### Calculated shear modulus and elastic constant C44 of crystals of three elements

You'll find 11 crystals of three elements listed below together with their shear modulus and elastic constant C44, each calculated with SevenNet-0 using SevenNet 0.13.0.

```json
[
  {"crystal": "TiPd3Si8 (Pm-3m)", "shear modulus (GPa)": 2, "C44 (GPa)": 0},
  {"crystal": "Ba4BiSb (I4mm)", "shear modulus (GPa)": 9, "C44 (GPa)": 9},
  {"crystal": "Ca2PbBr6 (P-3m1)", "shear modulus (GPa)": 9, "C44 (GPa)": 18},
  {"crystal": "CuAu5Sn6 (P-3m1)", "shear modulus (GPa)": 10, "C44 (GPa)": 14},
  {"crystal": "Al2TeS2 (I4_1md)", "shear modulus (GPa)": 15, "C44 (GPa)": 16},
  {"crystal": "MgAg4Sn (F-43m)", "shear modulus (GPa)": 17, "C44 (GPa)": 23},
  {"crystal": "Zr2TaC (P6_3/mmc)", "shear modulus (GPa)": 26, "C44 (GPa)": 9},
  {"crystal": "FeMoB2 (I4_1md)", "shear modulus (GPa)": 56, "C44 (GPa)": 58},
  {"crystal": "Mn2FeCo9 (P4/mmm)", "shear modulus (GPa)": 62, "C44 (GPa)": 96},
  {"crystal": "Sc2Zr2O7 (Fd-3m)", "shear modulus (GPa)": 69, "C44 (GPa)": 52},
  {"crystal": "TiNbC2 (P4/mmm)", "shear modulus (GPa)": 134, "C44 (GPa)": 100}
]
```

TiNbC2 has the highest elastic constant C44 in the table, at 100 GPa, and TiPd3Si8 the lowest, at 0 GPa. The table suggests that the elastic constant C44 tends to be higher in crystals whose shear modulus is higher, at least as a rule. Zr2TaC has a higher shear modulus than Ca2PbBr6 (26 GPa against 9 GPa), but its elastic constant C44, 9 GPa, is lower than that of Ca2PbBr6, 18 GPa.